The table covers 6 crystals that contain chlorine. Its columns give the mean nearest-neighbour distance, electronic permittivity, band gap and static permittivity. Every value comes from a calculation with PBEsol in Quantum ESPRESSO.

```
crystal,mean nearest-neighbour distance (Å),electronic relative permittivity,band gap (eV),static relative permittivity
AlCuCl4 (P-42c),2.18,3.20,2.59,5
Ca2NCl (R-3m),2.54,4.74,2.25,13
LaClO (P4/nmm),2.61,4.46,3.98,15
Ca2AsCl (P3m1),2.81,5.18,1.68,10
SrCl2 (Pnnm),2.87,2.65,5.27,7
SrCl2 (P-62m),2.97,3.39,4.66,14
```

For SrCl2 (Pnnm), the band gap is 5.27 eV. No other crystal here reaches that. At the other end stands Ca2AsCl, with 1.68 eV. The electronic permittivity tends to fall as the band gap rises. It is mostly lower where the band gap is larger. LaClO is an exception. Its band gap is larger than that of AlCuCl4, 3.98 eV against 2.59 eV. Yet its electronic permittivity is higher, 4.46 against 3.20.